# Crystals of space group I4/mmm that contain copper compared by mean nearest-neighbour distances

We take 12 crystals of space group I4/mmm that contain copper and compare their mean nearest-neighbour distances, calculated with MACE-MPA-0 using MACE. The mean atomic mass column comes from the formula alone, not from the calculations.

| crystal | mean nearest-neighbour distance (Å) | mean atomic mass (u) |
|---|---|---|
| CuIr2 | 2.671 | 149.33 |
| TlCu2Se2 | 2.667 | 97.88 |
| AlCu5Hg2 | 2.603 | 93.24 |
| Cu3Pd5 | 2.716 | 90.34 |
| Ba2La2CuO6 | 2.249 | 64.73 |
| Ni2Cu3 | 2.524 | 61.60 |
| ScCu3 | 2.693 | 58.90 |
| Ti3Cu4 | 2.596 | 56.83 |
| Sr2CuCl2O2 | 2.438 | 48.81 |
| Ni2CuO3 | 2.106 | 38.15 |
| Ca2CuCl2O2 | 2.349 | 35.23 |
| Mg2CuCl2O2 | 2.244 | 30.72 |

Crystals with a larger mean nearest-neighbour distance tend to have a higher mean atomic mass as well, though not in every case. ScCu3 breaks this: its mean nearest-neighbour distance is larger than that of AlCu5Hg2, 2.693 Å against 2.603 Å, yet its mean atomic mass is lower, 58.90 u against 93.24 u. Same mean nearest-neighbour distance roughly, 2.671 Å for CuIr2 and 2.693 Å for ScCu3, but a clear gap in mean atomic mass, 149.33 u against 58.90 u.